The table below lists the surface energy, work function and mean nearest-neighbour distance of 9 films with (001) faces that contain gold. All values were calculated with PBEsol in GPAW 26.7.0.

```
crystal,crystal structure,film,surface energy (J/m²),work function (eV),mean nearest-neighbour distance (Å)
CuAuSn(001),I4/mmm,6.4 Å,0.763,4.48,2.72
AuSn4(001),Ccce,6.4 Å,0.569,4.12,2.70
AgAu2Sn(001),Cmcm,7.4 Å,0.691,4.70,2.87
AgAu4(001),C2/m,18.4 Å,1.176,5.06,2.84
MnAu2(001),I4/mmm,17.4 Å,1.605,4.95,2.75
AuSn2(001),I4/mmm,6.5 Å,0.365,4.47,2.96
AlAu2(001),I4/mmm,4.4 Å,1.288,4.76,2.74
Au(001),fcc,6.2 Å,1.195,5.25,2.88
Cu3Au2(001),C2/m,5.6 Å,1.410,4.73,2.50
```

The highest surface energy in the table was found for MnAu2(001) (1.605 J/m²), the lowest for AuSn2(001) (0.365 J/m²). Crystals with a higher surface energy generally also had a larger work function. A comparison of Cu3Au2(001) and AgAu4(001) gave a contrary result: Cu3Au2(001) had a higher surface energy (1.410 J/m², against 1.176 J/m² for AgAu4(001)), but its work function was smaller (4.73 eV, against 5.06 eV).